Listed below are 15 zinc-doped crystals that contain nitrogen together with their distance to the site's neighbours and substitution energy, each obtained from a PBE calculation in VASP.

<table>
<tr><th>crystal</th><th>crystal structure</th><th>defect</th><th>mean distance to neighbours (Å)</th><th>substitution energy (eV)</th></tr>
<tr><td>GaIn3N4</td><td>P-43m</td><td>Zn-doped, cell of 32 atoms</td><td>2.078</td><td>2.080</td></tr>
<tr><td>NaLiN2O6</td><td>R-3</td><td>Zn-doped, cell of 40 atoms</td><td>2.151</td><td>3.146</td></tr>
<tr><td>BN</td><td>zinc blende</td><td>Zn-doped, cell of 54 atoms</td><td>1.824</td><td>7.278</td></tr>
<tr><td>InAlN2</td><td>Cm</td><td>Zn-doped, cell of 36 atoms</td><td>2.075</td><td>3.996</td></tr>
<tr><td>YScInN3</td><td>Imm2</td><td>Zn-doped, cell of 30 atoms</td><td>2.412</td><td>1.033</td></tr>
<tr><td>AlBN2</td><td>P-4m2</td><td>Zn-doped, cell of 32 atoms</td><td>1.950</td><td>3.795</td></tr>
<tr><td>InN</td><td>wurtzite</td><td>Zn-doped, cell of 36 atoms</td><td>2.088</td><td>1.340</td></tr>
<tr><td>MgHf2IN3</td><td>P4/mmm</td><td>Zn-doped, cell of 28 atoms</td><td>2.259</td><td>2.256</td></tr>
<tr><td>GaAl3N4</td><td>Pmc2_1</td><td>Zn-doped, cell of 32 atoms</td><td>2.027</td><td>4.454</td></tr>
<tr><td>AlGaIn2N4</td><td>I-4</td><td>Zn-doped, cell of 32 atoms</td><td>2.049</td><td>2.399</td></tr>
<tr><td>Sc3InN4</td><td>Pmmm</td><td>Zn-doped, cell of 32 atoms</td><td>2.300</td><td>0.757</td></tr>
<tr><td>Al2GaN3</td><td>P6_3mc</td><td>Zn-doped, cell of 48 atoms</td><td>2.014</td><td>2.392</td></tr>
<tr><td>ScGaN2</td><td>R-3m</td><td>Zn-doped, +1% biaxial strain in the (0001) plane, cell of 28 atoms</td><td>2.252</td><td>1.441</td></tr>
<tr><td>AlCuSi2N4</td><td>I-4</td><td>Zn-doped, cell of 32 atoms</td><td>2.033</td><td>2.972</td></tr>
<tr><td>AlGa2PN2</td><td>Cm</td><td>Zn-doped, cell of 24 atoms</td><td>2.181</td><td>0.398</td></tr>
</table>

Crystals with a larger distance to the site's neighbours tend, on the whole, to have a lower substitution energy. Zn-doped InAlN2 and Zn-doped Al2GaN3 illustrate an exception: the distance to the site's neighbours of Zn-doped InAlN2 (2.075 Å) is larger than that of Zn-doped Al2GaN3 (2.014 Å), but the substitution energy of Zn-doped InAlN2 (3.996 eV) is higher than that of Zn-doped Al2GaN3 (2.392 eV). The distance to the site's neighbours ranges from 1.824 Å for Zn-doped BN up to 2.412 Å for Zn-doped YScInN3.

Each defect is neutral, and the energies given correspond to exchange of atoms with the pure elements.